### Isotopically pure lattice thermal conductivity at 300 K and elastic constant C11 of crystals of space group P-43m that contain antimony

This screening covered 8 crystals of space group P-43m that contain antimony. Their isotopically pure lattice thermal conductivity at 300 K and elastic constant C11 were computed with PBEsol in VASP and are collected in the table.

```
crystal,"lattice thermal conductivity at 300 K, single isotopes (W/(m K))",C11 (GPa)
Ga3InSb4,15,73.46
Al3InSb4,17,74.99
In4SbP3,17,82.87
Al4Sb3P,28,89.66
Ga4SbAs3,24,99.30
Al4SbP3,33,112.71
Ga4SbP3,29,116.34
B4SbP3,186,289.44
```

Crystals with a higher elastic constant C11 tend to have a higher isotopically pure lattice thermal conductivity at 300 K as well, though not without exceptions. Ga4SbAs3 goes against the trend when set beside Al4Sb3P. Its elastic constant C11 is higher, 99.30 GPa against 89.66 GPa, while its isotopically pure lattice thermal conductivity at 300 K is lower, 24 W/(m K) against 28 W/(m K). At the two ends of the elastic constant C11 range stand B4SbP3, at the top with 289.44 GPa, and Ga3InSb4, at the bottom with 73.46 GPa. For the other crystals the mean elastic constant C11 is 141.49 GPa, whereas the 3 crystals that contain indium average 77.11 GPa.